For 7 crystals of space group C2/m that contain tungsten, the table gives the density and volume per atom, as calculated with CHGNet 0.3.0 in the chgnet package. Mean atomic mass: taken from the formula, not from the calculations.

```
crystal	density (g/cm³)	volume per atom (Å³)	mean atomic mass (u)
Al3WMo2O12	5.678	10.5	36
W2MoSi6	8.550	13.6	70
TaWSi4	9.309	14.2	80
NbWSi4	7.535	14.3	65
WP2	9.118	14.9	82
TaW6	18.535	16.4	183
WAs2	10.575	17.5	111
```

In most cases, the crystal with the larger volume per atom also has the higher mean atomic mass. Counterexample: NbWSi4 and W2MoSi6. Volume per atom: 14.3 Å³ and 13.6 Å³. Mean atomic mass: 65 u and 70 u. So NbWSi4 has the larger volume per atom and yet the lower mean atomic mass. Range of the volume per atom: from 10.5 Å³ for Al3WMo2O12 to 17.5 Å³ for WAs2.